For 13 elemental crystals, the entropy at 298 K, Grüneisen parameter, heat capacity at 300 K and elastic constant C11 were calculated with PBE. The calculations were run in VASP 6.6.1, and the results are collected in the table below.

```
crystal,structure,entropy at 298 K (J/(K·mol of atoms)),Grüneisen parameter at 300 K,isobaric heat capacity at 300 K (J/(K·mol of atoms)),C11 (GPa)
Li,fcc,26.8,0.9,23.6,16.4
Au,fcc,51.0,3.4,26.2,154.2
Os,hcp,32.9,2.2,24.4,740.0
Mo,bcc,29.6,1.7,23.9,457.6
Li,bcc,27.6,0.9,23.7,15.2
Zr,hcp,41.0,1.0,25.1,143.4
Hf,hcp,45.3,1.2,25.2,179.9
Pd,fcc,38.1,2.3,25.9,200.9
Si,diamond,19.5,0.5,20.1,153.2
V,bcc,30.8,1.6,24.8,270.5
Li,hcp,27.0,0.8,23.6,21.2
Rh,fcc,32.7,2.3,25.0,415.5
Cu,fcc,33.2,2.1,24.6,174.4
```

Crystals with a larger Grüneisen parameter tend to have a higher elastic constant C11 as well. The tendency does not hold for Au and Mo. Of the two, Au has the larger Grüneisen parameter, at 3.4 compared with 1.7. Its elastic constant C11, however, is lower: 154.2 GPa compared with 457.6 GPa. Li (fcc) and Si form a second exception. Li (fcc) has the larger Grüneisen parameter of the two, at 0.9 against 0.5. Its elastic constant C11, however, is lower than that of Si, at 16.4 GPa against 153.2 GPa. The elastic constant C11 ranges from 15.2 GPa for Li (bcc) to 740.0 GPa for Os. Among the 3 entries that contain lithium, the mean elastic constant C11 is 17.6 GPa. Among the other entries, it is 289.0 GPa.